The following table holds calculated ionisation energy, minimum direct gap and electron affinity for 10 films with (110) faces. VASP 6.6.1 was used with PBE for all of them. Before these calculations, all structures were relaxed with r2SCAN.

| crystal | crystal structure | film | ionisation energy (eV) | minimum direct gap (eV) | electron affinity (eV) |
|---|---|---|---|---|---|
| YN(110) | rock salt | 10.3 Å | 2.88 | 0.656 | 2.3 |
| InN(110) | zinc blende | 7.1 Å | 5.21 | 0.662 | 4.6 |
| InAs(110) | zinc blende | 6.4 Å | 4.90 | 0.874 | 4.4 |
| CdGeAs2(110) | I-42d | 4.2 Å | 5.29 | 0.983 | 4.3 |
| GaCuS2(110) | I-42d | 11.3 Å | 5.33 | 1.389 | 3.9 |
| GeO2(110) | rutile | 15.6 Å | 7.76 | 1.662 | 6.1 |
| TiO2(110) | P4_2/mnm | 6.5 Å | 7.43 | 2.409 | 5.0 |
| AlCuS2(110) | I-42d | 3.7 Å | 5.89 | 2.866 | 3.2 |
| ZrSiO4(110) | I4_1/amd | 9.4 Å | 7.77 | 4.371 | 3.5 |
| LiCl(110) | rock salt | 14.3 Å | 6.72 | 5.169 | 1.5 |

The ionisation energy and the minimum direct gap tend to rise together. There may be exceptions. The tendency does not hold for GeO2(110) and AlCuS2(110). The ionisation energy of GeO2(110) is 7.76 eV, that of AlCuS2(110) is 5.89 eV. The minimum direct gap of GeO2(110) is 1.662 eV, that of AlCuS2(110) is 2.866 eV, so it is smaller for GeO2(110).

The mean ionisation energy is 7.65 eV for the 3 crystals that contain oxygen. It is 5.17 eV for the others. A similar ionisation energy does not mean a similar minimum direct gap. GeO2(110) and ZrSiO4(110) show this. Their ionisation energies are 7.76 eV and 7.77 eV, their minimum direct gaps 1.662 eV and 4.371 eV. The ionisation energy ranges from 2.88 eV for YN(110) to 7.77 eV for ZrSiO4(110).